## Band gaps of crystals that contain oxygen

I ran RPBE calculations in ABINIT on 10 crystals that contain oxygen to get their band gaps. The table gives the results. Before these calculations I relaxed the structures with PBE. The mean atomic mass is not a result of the calculations. It follows directly from the formula. RPBE usually gives band gaps below the measured values.

```
crystal            structure  mean atomic mass (u)  band gap (eV)
SiO2                  P3_221                  20.0           5.95
SiO2                  Pna2_1                  20.0           5.83
BaSrZr2O6             P4/mmm                  50.3           3.30
YGa2BiO6                  R3                  53.3           3.00
Zr2HfPb3O9            P4/mmm                  75.1           2.48
SrTiO3      cubic perovskite                  36.7           1.90
ZrSiO4                  Cmmm                  30.6           1.47
TiGeO4                  Cmmm                  30.7           1.29
AlGaCu2O4              P-3m1                  36.0           1.24
SiSn3O8                 Cmmm                  42.7           1.00
```

SiO2 (P3_221) has the largest band gap in the table, 5.95 eV, and SiSn3O8 the smallest, 1.00 eV. There is no clear tendency linking the mean atomic mass to the band gap among these crystals.